**Effective electron mass, minimum direct gap and effective hole mass of crystals that contain lead**

For 16 crystals that contain lead, I calculated effective electron mass, minimum direct gap and effective hole mass with LDA in GPAW, and the table collects them. Structures came from an earlier relaxation with PBE. Keep in mind that the mean atomic mass is simply worked out from the formula. Some of the crystals listed exist only on paper, and calculations of this kind do not settle whether all of them can be made.

| crystal | structure | electron mass (mₑ) | mean atomic mass (u) | minimum direct gap (eV) | hole mass (mₑ) |
|---|---|---|---|---|---|
| PbClF | P4/nmm | 0.441 | 87.2 | 3.2 | 1.65 |
| SnPbCl4 | R-3m | 0.515 | 78.0 | 2.9 | 1.54 |
| ZnPb2Cl6 | I4/mmm | 0.517 | 76.9 | 2.5 | 1.30 |
| Si3Pb2C5 | C2 | 0.313 | 55.9 | 2.0 | 0.54 |
| Zr2SnPbO6 | Pmm2 | 0.363 | 60.4 | 1.8 | 0.58 |
| MgPbTeSe | P3m1 | 0.380 | 109.5 | 1.8 | 0.50 |
| SrPb2Cl6 | I4/mmm | 1.093 | 79.4 | 1.7 | 2.57 |
| LuTaPb2O6 | R3 | 1.050 | 86.6 | 1.7 | 1.12 |
| LiPbBO4 | I-4 | 0.599 | 41.3 | 1.6 | 2.66 |
| BaZn4Pb7S12 | Pm | 0.283 | 93.1 | 1.4 | 0.36 |
| ZnPbTeSe | P3m1 | 0.315 | 119.8 | 1.4 | 0.48 |
| TaPbAsO6 | P312 | 0.503 | 62.1 | 1.3 | 0.60 |
| ZnPb3Se3S | R3m | 0.290 | 119.5 | 1.3 | 0.56 |
| CdPbTeS | R3m | 0.159 | 119.8 | 1.3 | 0.71 |
| Li4PbSe2I2 | P4/mmm | 0.275 | 71.9 | 0.8 | 0.96 |
| Pb6TeSe4S | P-6m2 | 0.236 | 143.2 | 0.8 | 0.36 |

For CdPbTeS the effective electron mass is 0.159 mₑ, the smallest in the set, whereas SrPb2Cl6 reaches 1.093 mₑ, the largest. Mostly, the crystals with a larger effective hole mass also show a larger effective electron mass. Against the tendency, CdPbTeS and ZnPbTeSe stand the other way round in effective electron mass: CdPbTeS has the larger effective hole mass (0.71 mₑ vs. 0.48 mₑ), but an effective electron mass of 0.159 mₑ, which is smaller than 0.315 mₑ. If you take the 4 crystals that contain sulfur, their effective electron mass averages 0.242 mₑ, while the rest come to 0.530 mₑ.